Table of distance to the site's neighbours and maximum gap near the Fermi level for oxygen-doped crystals that contain nitrogen

All 10 oxygen-doped crystals that contain nitrogen in the table were run through Quantum ESPRESSO with PBEsol to obtain their distance to the site's neighbours and maximum gap near the Fermi level.

```
crystal   crystal structure                                                             defect  mean distance to neighbours (Å)  max. gap near the Fermi level (eV)
BN                        –                                   O-doped, sheet, cell of 32 atoms                           1.4910                                4.46
Al3B5N8                  Cm                                          O-doped, cell of 32 atoms                           1.6225                                2.02
SrSi6N8                Imm2                                          O-doped, cell of 30 atoms                           1.6802                                3.00
Si3N4                 I-43d                                          O-doped, cell of 28 atoms                           1.8203                                3.67
AlGa5N6                  Cm                                          O-doped, cell of 36 atoms                           2.0071                                1.92
GaInN2                 P3m1  O-doped, +1% biaxial strain in the (0001) plane, cell of 36 atoms                           2.1256                                0.23
Al2GaN3              I4/mmm                                          O-doped, cell of 30 atoms                           2.1270                                2.50
Sc2AlN3               P-3m1                                          O-doped, cell of 24 atoms                           2.2014                                0.43
Sc3InN4                Pmmm                                          O-doped, cell of 32 atoms                           2.3353                                0.49
YSc2InN4               Pmmm                                          O-doped, cell of 32 atoms                           2.3556                                0.71
```

O-doped YSc2InN4 has the largest distance to the site's neighbours of the set, 2.3556 Å, while the smallest distance to the site's neighbours is that of O-doped BN, 1.4910 Å. Sorting by distance to the site's neighbours roughly reverses the order by maximum gap near the Fermi level, with a larger distance to the site's neighbours usually meaning a smaller maximum gap near the Fermi level. Compared with O-doped GaInN2, O-doped YSc2InN4 has a larger distance to the site's neighbours, 2.3556 Å against 2.1256 Å, and nevertheless a larger maximum gap near the Fermi level, 0.71 eV against 0.23 eV. Mean distance to the site's neighbours: 2.2974 Å for the 3 crystals that contain scandium, 1.8391 Å for all others. The distance to the site's neighbours of O-doped GaInN2 is 2.1256 Å, close to the 2.1270 Å of O-doped Al2GaN3, yet the maximum gap near the Fermi level is 0.23 eV for one and 2.50 eV for the other.